# Computed maximum atomic spin moment and density across crystals of two elements

For 8 crystals of two elements, the maximum atomic spin moment and density were calculated with LDA, using GPAW, and the results are collected in the table. The column of mean atomic mass comes from the formula, not from the calculations.

| crystal | structure | mean atomic mass (u) | max. spin moment of an atom (μB) | density (g/cm³) |
|---|---|---|---|---|
| ScNi3 | Cu3Au type | 55 | 0.000 | 7.84 |
| GaNi3 | Cu3Au type | 61 | 0.216 | 9.56 |
| NiAu | P6/mmm | 128 | 0.455 | 14.05 |
| AlCo3 | Cu3Au type | 51 | 0.472 | 8.11 |
| FeSb | NiAs type | 89 | 0.985 | 9.17 |
| Co2Ru | Amm2 | 73 | 1.165 | 11.03 |
| CoCu | CsCl type | 61 | 1.340 | 9.65 |
| MnBi | NiAs type | 132 | 2.961 | 10.76 |

In most pairs of crystals, the one with the higher mean atomic mass also has the higher density. The tendency does not hold for FeSb compared with CoCu. With 89 u its mean atomic mass is higher than the 61 u of CoCu, while its density of 9.17 g/cm³ is lower than 9.65 g/cm³.

Density is the mean atomic mass divided by the volume per atom. For FeSb the heavier atoms are outweighed by the larger volume, 16.1 Å³ compared with 10.5 Å³ for CoCu, so FeSb ends up less dense. No crystal here exceeds NiAu in density, which reaches 14.05 g/cm³, and none falls below ScNi3, which comes to 7.84 g/cm³.

Volumes calculated with LDA tend to be slightly smaller than measured ones, which makes the densities slightly too high.